### Defect formation energy and density of states near the Fermi level for a set of point defects in crystals that contain scandium

Calculated values of defect formation energy and density of states near the Fermi level are reported here for 14 point defects in crystals that contain scandium. All calculations used PBE as implemented in CP2K.

| crystal | crystal structure | defect | defect formation energy (eV) | DOS within 0.4 eV of the Fermi level (states/eV per atom) |
|---|---|---|---|---|
| Ba6NaSc | P-6m2 | Na-on-Ba antisite (site 1 of 2), cell of 24 atoms | 0.041 | 1.815 |
| ScZr | P3m1 | Zr-on-Sc antisite (site 3 of 5), cell of 40 atoms | -0.073 | 1.355 |
| Sc3In | P6_3/mmc | Sc interstitial, cell of 25 atoms | 3.195 | 1.319 |
| ScTe | P6_3/mmc | Sc interstitial, cell of 33 atoms | 4.578 | 0.752 |
| LiScSn | half-Heusler | Sc-on-Sn antisite, cell of 24 atoms | 4.009 | 0.579 |
| Sc2Ta2GaAs | F222 | Ga-on-As antisite, cell of 36 atoms | 1.502 | 0.559 |
| YScCo4B4 | P4/mmm | Y-on-Co antisite, cell of 40 atoms | 5.304 | 0.542 |
| ScPt3 | Cu3Au type | N interstitial, cell of 33 atoms | 2.166 | 0.504 |
| CsScBr2Cl | Cmmm | Sc vacancy, +2.25% biaxial strain in the (110) plane, cell of 29 atoms | -1.302 | 0.437 |
| Sc3Ga8Au3 | Immm | Sc vacancy (18-fold site), cell of 27 atoms | 1.736 | 0.364 |
| ScAuGe | P6_3mc | Ge-on-Au antisite, cell of 36 atoms | 2.045 | 0.351 |
| ScSb | rock salt | Sb vacancy, cell of 31 atoms | 2.975 | 0.320 |
| ScBAs2 | Cm | O interstitial, cell of 37 atoms | -2.706 | 0.248 |
| Sc5PN4 | R-3m | Sc vacancy (site 2 of 3), cell of 29 atoms | 5.970 | 0.099 |

Density of states near the Fermi level and defect formation energy show no consistent connection in these data. Of all entries, the Na-on-Ba antisite in Ba6NaSc shows the highest density of states near the Fermi level (1.815 states/eV per atom) and the Sc vacancy in Sc5PN4 the lowest (0.099 states/eV per atom). The defects are neutral, and their energies refer to atoms exchanged with the pure elements.